Listed here are 11 point defects in crystals that contain aluminium together with their change in volume per atom, distance to the site's neighbours and density of states near the Fermi level. The values were computed with PBEsol in VASP.

| crystal | crystal structure | defect | change in volume (%) | mean distance to neighbours (Å) | DOS within 0.4 eV of the Fermi level (states/eV per atom) |
|---|---|---|---|---|---|
| Al6Ag | C2/m | 4.17% Pb | 3.50 | 3.01 | 0.38 |
| Al | I4/mmm | 3.12% Ir | -1.86 | 2.76 | 0.40 |
| AlGaPN | Pm | O-doped, cell of 32 atoms | 3.03 | 2.19 | 0.09 |
| TiTaAl4 | Amm2 | Zn-doped, cell of 36 atoms | -0.29 | 2.78 | 0.43 |
| ZrAl3 | I4/mmm | 8.33% Hg | 2.44 | 2.93 | 0.30 |
| Nb3Al | Pm-3n | 25% Mg | 1.43 | 2.94 | 1.27 |
| BaAl2In2 | Imm2 | 10% Si | -0.39 | 2.75 | 0.31 |
| Al4In2As5P | P3m1 | Zn-doped, cell of 36 atoms | 0.03 | 2.68 | 0.35 |
| Al3CoNiRu | P3m1 | Pb-doped, cell of 36 atoms | 2.50 | 2.76 | 0.49 |
| TaNbAl6 | C2/m | Ge-doped, cell of 24 atoms | -0.22 | 2.82 | 0.21 |
| TiAlCu6 | Pmm2 | Ga-doped, cell of 32 atoms | 0.13 | 2.59 | 0.47 |

The change in volume per atom ranges from -1.86 % for Al with 3.12% Ir to 3.50 % for Al6Ag with 4.17% Pb. The values of the change in volume per atom and of the distance to the site's neighbours appear unrelated in this table.